**Crystals that contain lanthanum, with calculated formation energy, volume per atom, density of states near the Fermi level and density**

For 12 crystals that contain lanthanum we calculated the formation energy, volume per atom, density of states near the Fermi level and density with PBEsol, using the unnamed plane-wave code, and collected the results in the table below.

```
crystal	formation energy (eV/atom)	volume per atom (Å³)	DOS within 0.2 eV of the Fermi level (states/eV per atom)	density (g/cm³)
LaAl2 (P6/mmm)	-0.45	23.49	0.6	4.5
La2YO2 (I4/mmm)	-2.08	27.99	1.5	4.7
LaAlGe (P-6m2)	-0.73	22.82	0.2	5.8
LaCr2B6 (Immm)	-0.58	9.37	0.4	6.1
LaNiPO (P4/nmm)	-2.01	16.04	0.4	6.3
LaGa (Cmcm)	-0.59	26.50	0.9	6.5
LaO2 (I4/mmm)	-2.48	13.24	0.4	7.1
La2TiBiO6 (P4/mmm)	-2.37	14.55	0.6	7.2
LaZrN2 (R-3m)	-1.70	14.24	0.3	7.5
LaAg2 (Imma)	-0.28	23.26	0.8	8.4
LaRu3Si2 (P6/mmm)	-0.65	16.32	0.9	8.4
LaMnBiAs (I4/mmm)	-0.62	23.34	1.1	8.5
```

The largest volume per atom here is that of La2YO2, 27.99 Å³, and the smallest is that of LaCr2B6, 9.37 Å³. Across the table, a higher density of states near the Fermi level tends to go with a larger volume per atom. LaCr2B6 and LaAlGe are an example where the tendency fails: the density of states near the Fermi level of LaCr2B6 is higher (0.4 states/eV per atom against 0.2 states/eV per atom), and still its volume per atom, 9.37 Å³, is smaller than the 22.82 Å³ found for LaAlGe.